Using the unnamed code at the PBEsol level, we obtained the degree of spin polarisation near the Fermi level, minimum optical phonon frequency and elastic constant C13 of 8 crystals that contain vanadium, as listed below.

```
crystal	degree of spin polarisation (%)	min. optical phonon at Γ (cm⁻¹)	C13 (GPa)
V2AgSb3 (P-4m2)	5.3	76	61.7
VCd3 (I4/mmm)	32.9	94	67.6
VAlN2 (P-4m2)	46.3	237	145.0
Zr2VN3 (I4/mmm)	34.7	154	109.8
HfVN2 (R3m)	46.0	126	135.8
V2AlFe3 (P4/mmm)	51.5	148	152.7
ZrHfV2N4 (P4/mmm)	37.6	97	88.1
VO2 (rutile)	82.2	-244	164.6
```

Across the table, elastic constant C13 and degree of spin polarisation near the Fermi level broadly rise together. Exceptions do occur. Zr2VN3 has a higher elastic constant C13 than ZrHfV2N4 (109.8 GPa against 88.1 GPa), yet its degree of spin polarisation near the Fermi level is lower (34.7 % against 37.6 %). The elastic constant C13 ranges from 61.7 GPa for V2AgSb3 to 164.6 GPa for VO2. Imaginary frequencies appear in the table as negative values. Their presence shows that the structure is dynamically unstable in the form considered.